# Crystals of space group P4/nmm compared by volume per atom and density of states near the Fermi level

Listed below are volume per atom and density of states near the Fermi level of 8 crystals of space group P4/nmm. Every value was calculated with PBEsol using the unnamed code.

<table>
<tr><th>crystal</th><th>volume per atom (Å³)</th><th>DOS within 0.2 eV of the Fermi level (states/eV per atom)</th></tr>
<tr><td>CaNiGe</td><td>18.669</td><td>0.7</td></tr>
<tr><td>ZrRuN</td><td>13.647</td><td>0.9</td></tr>
<tr><td>InCu</td><td>17.562</td><td>0.4</td></tr>
<tr><td>NaFeAs</td><td>17.043</td><td>0.5</td></tr>
<tr><td>YMnC</td><td>14.469</td><td>0.9</td></tr>
<tr><td>TiMo2N</td><td>12.525</td><td>0.6</td></tr>
<tr><td>TiVSi</td><td>13.982</td><td>0.8</td></tr>
<tr><td>TaNbC2</td><td>10.977</td><td>0.3</td></tr>
</table>

Comparing the density of states near the Fermi level with the volume per atom row by row gives no clear pattern. CaNiGe shows the largest volume per atom here (18.669 Å³), TaNbC2 the smallest (10.977 Å³).